For 9 crystals of space group R3, the table gives the minimum direct gaps as calculated with vdW-DF-cx. The calculations were run in SIESTA. The calculations start from structures that were relaxed earlier with PBE+D3(BJ). No calculation is involved in the mean atomic mass, which is obtained from the formula.

| crystal | minimum direct gap (eV) | mean atomic mass (u) |
|---|---|---|
| YSbI6 | 2.562 | 122 |
| BSbN2 | 2.445 | 40 |
| BiSbI6 | 2.174 | 137 |
| ScSbI6 | 2.128 | 116 |
| AlBN2 | 2.079 | 16 |
| SbAsI6 | 1.869 | 120 |
| InSbI6 | 1.608 | 125 |
| SnPbI6 | 0.650 | 136 |
| ScBN2 | 0.593 | 21 |

Looking at the minimum direct gap column, YSbI6 comes out on top with 2.562 eV and ScBN2 at the bottom with 0.593 eV. There is no clear connection here between the mean atomic mass and the minimum direct gap. Compare BiSbI6 and SnPbI6: the mean atomic mass is nearly equal (137 u and 136 u), yet the minimum direct gap differs clearly (2.174 eV and 0.650 eV).